We report here the bulk modulus, shear modulus and elastic constant C13 of 10 crystals that contain carbon, as calculated at the MACE-MPA-0 level in MACE.

\begin{tabular}{lrrrr}
\hline
crystal & structure & bulk modulus (GPa) & shear modulus (GPa) & C13 (GPa) \\
\hline
Ta2V2WC5 & R-3m & 345.6 & 169.2 & 266.2 \\
TaNb2MoC3 & R3m & 281.4 & 92.0 & 196.5 \\
Hf2TiC2N & P-3m1 & 247.5 & 181.7 & 123.8 \\
Si4GeC5 & P3m1 & 205.9 & 148.8 & 61.9 \\
VWC2 & P-4m2 & 187.3 & 27.9 & 161.4 \\
HfWSnC & R3m & 151.6 & 63.4 & 90.5 \\
Zr4AlCdC2 & P-6m2 & 110.3 & 58.6 & 62.6 \\
SrZrCO & P3m1 & 93.7 & 23.4 & 73.4 \\
Ge2SnC & R3m & 91.8 & 33.1 & 56.5 \\
VGaGeC & P3m1 & 79.9 & 22.6 & 56.2 \\
\hline
\end{tabular}

Crystals with a higher bulk modulus generally have a higher elastic constant C13 as well. This tendency is not without exceptions. Si4GeC5 has a higher bulk modulus than HfWSnC (205.9 GPa against 151.6 GPa), yet its elastic constant C13 is lower (61.9 GPa against 90.5 GPa).